Calculated density of states near the Fermi level and Fermi velocity for crystals of three elements

For 13 crystals of three elements, we calculated the density of states near the Fermi level and Fermi velocity with PBEsol+D3(BJ) in GPAW, and the results are collected below. The crystal structures were relaxed beforehand with PBEsol. The mean atomic mass depends only on the formula, so it is not an outcome of the calculations.

```
crystal                DOS within 0.2 eV of the Fermi level (states/eV per atom)  mean atomic mass (u)  mean Fermi velocity (×10⁵ m/s)
AlGaAu (half-Heusler)                                                      0.290                 97.89                          11.590
MgBC (P-6m2)                                                               0.167                 15.71                          11.381
In2CuSn (C2/m)                                                             0.380                102.97                          11.373
ZnCd2Ge (F-43m)                                                            0.325                 90.71                           9.632
ZnAg2Ge (F-43m)                                                            0.392                 88.44                           8.219
GePbAs2 (R3m)                                                              0.407                107.42                           7.137
AuBiS2 (P3m1)                                                              0.262                117.52                           5.261
HgGeSb2 (R3m)                                                              0.327                129.19                           4.840
AuBiTe2 (P3m1)                                                             0.294                165.29                           4.564
AuBiSe2 (P3m1)                                                             0.258                140.97                           4.460
ZnSiAs2 (R3m)                                                              0.158                 60.83                           4.287
MgSiAs2 (P3m1)                                                             0.247                 50.56                           3.083
MgCuO2 (R-3m)                                                              0.775                 29.96                           1.357
```

There is no clear trend linking the mean atomic mass to the density of states near the Fermi level in this set. Of all the entries, MgCuO2 comes out with the highest density of states near the Fermi level (0.775 states/eV per atom) and ZnSiAs2 with the lowest density of states near the Fermi level (0.158 states/eV per atom).